Calculated longitudinal speed of sound, elastic constant C11, elastic constant C44 and Poisson's ratio for crystals of space group R3m

Here we turn to 9 crystals of space group R3m. Their longitudinal speed of sound, elastic constant C11, elastic constant C44 and Poisson's ratio, as calculated with PET-OMat-S+D3(BJ) in UPET 0.3.1, are listed in the table that follows.

| crystal | longitudinal speed of sound (km/s) | C11 (GPa) | C44 (GPa) | Poisson's ratio |
|---|---|---|---|---|
| Mg2AsBr | 3.7 | 61.8 | 8.2 | 0.346 |
| Cd3HgSe3S | 3.4 | 75.3 | 12.1 | 0.377 |
| MgZn2Cd2Te5 | 3.4 | 64.2 | 12.3 | 0.347 |
| Ga4In3Sb7 | 3.6 | 75.3 | 18.6 | 0.292 |
| Zn3HgSeS3 | 4.3 | 108.2 | 21.6 | 0.331 |
| Ga2In3Sb2As3 | 3.9 | 84.8 | 21.8 | 0.294 |
| AlGa4As3P2 | 5.4 | 137.8 | 37.2 | 0.257 |
| Al2AsP | 6.7 | 146.6 | 37.5 | 0.276 |
| GaAlP2 | 6.8 | 160.1 | 43.3 | 0.257 |

- We can see a general tendency here: where the elastic constant C44 is higher, the elastic constant C11 is mostly higher as well.
- Looking closely, MgZn2Cd2Te5 and Cd3HgSe3S do not fit the pattern. The elastic constant C44 is 12.3 GPa for MgZn2Cd2Te5 and 12.1 GPa for Cd3HgSe3S, while the elastic constant C11 is 64.2 GPa for MgZn2Cd2Te5 and 75.3 GPa for Cd3HgSe3S, so the elastic constant C11 of MgZn2Cd2Te5 is lower.
- For the 3 crystals that contain phosphorus, the mean elastic constant C11 is 148.2 GPa, and for all the others it is 78.3 GPa.
- Of the crystals in the table, GaAlP2 has the highest elastic constant C11, 160.1 GPa, and Mg2AsBr the lowest, 61.8 GPa.

Whether all of these crystals can be made is not something calculations of this kind reveal, and some exist only on paper.